We calculated the mean nearest-neighbour distance, Debye temperature and estimated Vickers hardness of 12 crystals of four elements with MACE-MPA-0. The calculations were run in MACE. The results are in the table.

```
crystal	mean nearest-neighbour distance (Å)	elastic Debye temperature (K)	estimated Vickers hardness (GPa)
AlGa2InSb4 (R3m)	2.70	223	3.45
Al2Ga3InSb6 (P31m)	2.70	233	3.64
Al2Ga2Sb3As (Pm)	2.59	261	4.04
AlGaSbAs (R3m)	2.54	274	4.22
GaIn3SbP3 (R3m)	2.53	258	3.93
AlGaIn6P8 (Pm)	2.51	306	4.65
In4SbP2N (R3m)	2.46	216	2.90
Al4B4Sb5As3 (P3m1)	2.34	305	4.64
GaB3SbAs3 (Pmm2)	2.19	379	7.10
Ga3BP2N2 (P-4m2)	2.01	460	7.81
Si3GeSn2N8 (Cc)	1.79	539	10.10
B6AsP2N3 (P31m)	1.71	796	13.86
```

The order by Debye temperature is exactly the same as the order by estimated Vickers hardness.